## The maximum shift of a host atom, defect formation energy and maximum gap near the Fermi level of point defects in crystals that contain selenium

For 10 point defects in crystals that contain selenium, the following table gives the maximum shift of a host atom, defect formation energy and maximum gap near the Fermi level. All values were calculated with PBE+D3(BJ), using GPAW 26.7.0.

| crystal | crystal structure | defect | max. shift of a host atom (Å) | defect formation energy (eV) | max. gap near the Fermi level (eV) |
|---|---|---|---|---|---|
| Ga4SeS3 | P3m1 | S-on-Se antisite, cell of 32 atoms | 0.0 | -0.41 | 1.35 |
| Ga4TeSe3 | P3m1 | Ga vacancy (site 3 of 4), cell of 31 atoms | 0.8 | 2.47 | 0.36 |
| Ga8Te3Se3S2 | P3m1 | Se vacancy (site 2 of 3), cell of 47 atoms | 0.3 | 3.06 | 0.22 |
| WMo3Te2Se6 | P3m1 | W-on-Mo antisite (site 1 of 3), cell of 36 atoms | 0.0 | 0.48 | 0.43 |
| W2SeS3 | P3m1 | O interstitial, cell of 25 atoms | 1.4 | 0.76 | 0.64 |
| WMoSe4 | Pmma | Mo-on-W antisite, cell of 24 atoms | 0.0 | -0.36 | 0.76 |
| GaIn3Se4 | P3m1 | In-on-Ga antisite (site 2 of 2), cell of 48 atoms | 0.1 | 0.01 | 0.33 |
| WMoTeSe3 | P3m1 | Se-on-Te antisite, cell of 24 atoms | 0.0 | -0.73 | 0.69 |
| GaInSeS | P3m1 | Se vacancy (next to 3 Ga), cell of 31 atoms | 0.4 | 2.94 | 0.44 |
| Ga2In2TeSe3 | P3m1 | Se vacancy (site 1 of 3), cell of 31 atoms | 0.3 | 2.29 | 0.22 |

Crystals with a higher defect formation energy mostly have a larger maximum shift of a host atom as well. Compare the Se vacancy in Ga8Te3Se3S2 with the O interstitial in W2SeS3. The defect formation energy of the Se vacancy in Ga8Te3Se3S2 is 3.06 eV, that of the O interstitial in W2SeS3 0.76 eV, and yet the maximum shift of a host atom of the Se vacancy in Ga8Te3Se3S2 (0.3 Å) is smaller than that of the O interstitial in W2SeS3 (1.4 Å). Averaged over the 3 crystals that contain molybdenum, the maximum shift of a host atom is 0.0 Å. Over the remaining crystals it is 0.5 Å.

The defect energies are for neutral defects, with atoms exchanged with the pure elements.